**Crystals of space group Cm compared by mean nearest-neighbour distance, formation energy, density of states near the Fermi level and density**

For 9 crystals of space group Cm, mean nearest-neighbour distance, formation energy, density of states near the Fermi level and density were computed using PBE in the unnamed plane-wave code, and the results are collected below.

```
crystal      mean nearest-neighbour distance (Å)  formation energy (eV/atom)  DOS within 0.2 eV of the Fermi level (states/eV per atom)  density (g/cm³)
In2Ni3Sb2                                  2.597                       -0.18                                                       0.46            8.361
Sc2Nb2AgAu                                 2.965                       -0.11                                                       0.78            8.326
VFe5Ge2Sn2                                 2.546                       -0.04                                                       0.55            7.832
KYAl2Au2                                   2.775                       -0.35                                                       0.54            6.942
AlGaInBSb4                                 2.527                        0.14                                                       0.09            5.190
In2Te2S                                    2.661                       -0.36                                                       0.08            4.943
Si3Ge3Sn2C2                                2.137                        0.35                                                       0.10            4.882
AlGa3AsPN2                                 2.090                       -0.33                                                       0.02            4.771
NaMn2HO5                                   1.729                       -1.48                                                       0.14            3.407
```

Of all entries, In2Ni3Sb2 has the highest density (8.361 g/cm³) and NaMn2HO5 the lowest (3.407 g/cm³). Broadly, where the mean nearest-neighbour distance is larger, the density is higher too. Compare KYAl2Au2 with In2Ni3Sb2. The mean nearest-neighbour distance of KYAl2Au2 is 2.775 Å, that of In2Ni3Sb2 2.597 Å, and yet the density of KYAl2Au2 (6.942 g/cm³) is lower than that of In2Ni3Sb2 (8.361 g/cm³). With mean nearest-neighbour distances of 2.546 Å and 2.527 Å, VFe5Ge2Sn2 and AlGaInBSb4 are close, but their densities of 7.832 g/cm³ and 5.190 g/cm³ are not.

Densities from PBE are usually slightly too low, because its volumes are slightly larger than measured.